## Computed band gaps for crystals that contain nitrogen

Runs in Elk with LDA gave the band gaps of the 8 crystals that contain nitrogen listed in the table. Geometry: relaxed with PBE prior to the calculations recorded here. Unlike the other columns, the mean atomic mass followed directly from the formula.

| crystal | structure | band gap (eV) | mean atomic mass (u) |
|---|---|---|---|
| YSc4GaN6 | P2/m | 0.2 | 35.21 |
| MoN | NiAs type | 0.0 | 54.98 |
| Sc3InN4 | C2/m | 0.9 | 38.21 |
| B4PN3 | P-43m | 1.7 | 14.53 |
| Hf2TiN3 | C2/c | 0.0 | 74.48 |
| Li3N | P6/mmm | 1.1 | 8.71 |
| ScAlN2 | P4/mmm | 0.6 | 24.99 |
| Ti2PN | P4/mmm | 0.0 | 35.18 |

A larger band gap tended to go with a lower mean atomic mass in this table. Against this tendency, the mean atomic mass of Sc3InN4 (38.21 u) was higher than that of Ti2PN (35.18 u), even though Sc3InN4 had the larger band gap (0.9 eV against 0.0 eV).